## Change in volume per atom, substitution energy, maximum gap near the Fermi level and maximum atomic spin moment for a set of arsenic-doped crystals

Calculated values of the change in volume per atom, substitution energy, maximum gap near the Fermi level and maximum atomic spin moment follow for 16 arsenic-doped crystals. The method is HSE06, and the program is the unnamed code.

```
crystal,crystal structure,defect,change in volume (%),substitution energy (eV),max. gap near the Fermi level (eV),max. spin moment of an atom (μB)
ZrSiO4,I4_1/a,"As-doped, cell of 24 atoms",7.70,9.3,1.6,0.337
PbTiO3,P4mm,"As-doped, cell of 30 atoms",7.24,6.1,1.5,0.330
BaTiO3,Amm2,"As-doped, cell of 40 atoms",6.71,8.2,1.1,0.412
Ca2SnO4,Pbam,"As-doped, cell of 28 atoms",6.52,6.4,1.2,0.492
TiO2,I4_1/amd,"As-doped, cell of 30 atoms",6.41,7.7,1.6,0.419
MgSiO3,Pnma,"As-doped, cell of 40 atoms",6.40,11.2,2.1,0.344
BiFeO3,R3c,"As-doped, cell of 40 atoms",3.65,3.0,2.1,4.088
ZnAl2O4,spinel,"As-doped, cell of 28 atoms",3.44,5.4,1.8,0.284
ZnGa2S4,P-42m,"As-doped, cell of 28 atoms",1.56,2.0,1.5,0.424
BaAl2Se2S2,Cccm,"As-doped, cell of 28 atoms",0.82,2.9,2.1,0.401
Ga2S3,P6_1,"As-doped, cell of 30 atoms",0.70,2.0,1.3,0.386
KZn2BBr2O3,R32,"As-doped, cell of 36 atoms",0.54,6.0,1.9,0.252
Mg2Zn2HgSe5,I-4m2,"As-doped, cell of 50 atoms",0.30,3.4,1.5,0.401
Mg2GaCuSe4,I-42m,"As-doped, cell of 40 atoms",0.24,2.2,1.1,0.253
ZnAg2GeSe4,I-4,"As-doped, cell of 32 atoms",-0.16,1.6,0.7,0.315
MgTe,R3m,"As-doped, cell of 42 atoms",-0.69,2.3,2.1,0.419
```

In most cases, a crystal whose substitution energy is higher also has a larger change in volume per atom. As-doped MgSiO3 and As-doped PbTiO3 run against this tendency. As-doped MgSiO3 has the higher substitution energy, 11.2 eV against 6.1 eV, but its change in volume per atom, 6.40 %, is smaller than the 7.24 % of As-doped PbTiO3. Mean substitution energy: 7.0 eV for the 9 crystals that contain oxygen, 2.3 eV for the rest. With substitution energy values of 6.1 eV and 6.0 eV, As-doped PbTiO3 and As-doped KZn2BBr2O3 are nearly alike in this respect, yet their change in volume per atom is 7.24 % and 0.54 %, respectively. The substitution energy ranges from 1.6 eV for As-doped ZnAg2GeSe4 to 11.2 eV for As-doped MgSiO3. The defects are neutral, and their energies refer to atoms exchanged with the pure elements.